# Computed mean nearest-neighbour distance, minimum direct gap and electron affinity for films with (11-20) faces that contain phosphorus

This table lists 8 films with (11-20) faces that contain phosphorus. For each one it gives the mean nearest-neighbour distance, minimum direct gap and electron affinity. All values were calculated with LDA in the unnamed plane-wave code.

| crystal | crystal structure | film | mean nearest-neighbour distance (Å) | minimum direct gap (eV) | electron affinity (eV) |
|---|---|---|---|---|---|
| In3AsP2(11-20) | P3m1 | 6.2 Å | 2.5246 | 0.744 | 4.874 |
| AlInP2(11-20) | R3m | 6.0 Å | 2.3908 | 0.579 | 5.121 |
| Ga2SbP(11-20) | – | 8 Å, P at the surface | 2.3899 | 1.205 | 4.260 |
| Al2Ga2As3P(11-20) | R3m | 9.8 Å | 2.3791 | 1.174 | 4.690 |
| Al2GaP3(11-20) | P3m1 | 9.6 Å | 2.3225 | 1.087 | 4.856 |
| GaAlP2(11-20) | P3m1 | 3.8 Å | 2.2704 | 2.072 | 4.078 |
| Ga5AsP2N2(11-20) | R3m | 3.6 Å | 2.0233 | 2.192 | 3.722 |
| BP(11-20) | wurtzite | 9.5 Å | 1.8944 | 1.676 | 4.583 |

The minimum direct gap and the electron affinity mostly pull in opposite directions. The crystals with the larger minimum direct gap tend to have the smaller electron affinity. The trend isn't perfect. Compare BP(11-20) with Ga2SbP(11-20). Minimum direct gap: 1.676 eV and 1.205 eV. Electron affinity: 4.583 eV and 4.260 eV. So BP(11-20) has the larger minimum direct gap, but its electron affinity is larger. Split the table. The 5 crystals that contain gallium have a mean electron affinity of 4.321 eV. The others have 4.859 eV. The electron affinity runs from 3.722 eV for Ga5AsP2N2(11-20) up to 5.121 eV for AlInP2(11-20).